# Computed Young's modulus and longitudinal speed of sound of crystals of space group R3m

We calculated the Young's modulus and longitudinal speed of sound of 12 crystals of space group R3m with PET-OMAD-S in UPET 0.3.1. The table gives the values.

\begin{tabular}{lrr}
\hline
crystal & Young's modulus (GPa) & longitudinal speed of sound (km/s) \\
\hline
ZrHf2N4 & 307.31 & 6.4 \\
Ge11Sn3 & 74.98 & 4.2 \\
MgZnO2 & 115.58 & 6.6 \\
GaBSbP & 133.52 & 5.6 \\
Mg2Zn2Te3Se & 41.16 & 3.7 \\
MgPb4Te2Se3 & 59.05 & 3.2 \\
AlGa2In2As5 & 77.04 & 4.4 \\
PtSn3SeS7 & 57.71 & 3.6 \\
Ta4B3 & 195.09 & 4.8 \\
MgPbSeS & 79.08 & 4.0 \\
Al7SbAs5P & 88.09 & 5.5 \\
CdSnBiAs & 32.42 & 2.9 \\
\hline
\end{tabular}

Crystals with a higher Young's modulus mostly had a higher longitudinal speed of sound as well. Against this tendency, MgPb4Te2Se3 had a higher Young's modulus than Mg2Zn2Te3Se (59.05 GPa against 41.16 GPa) but a longitudinal speed of sound that was lower (3.2 km/s against 3.7 km/s). We compared the 4 crystals that contain selenium with the rest: their mean longitudinal speed of sound was 3.6 km/s, compared with 5.0 km/s for the others.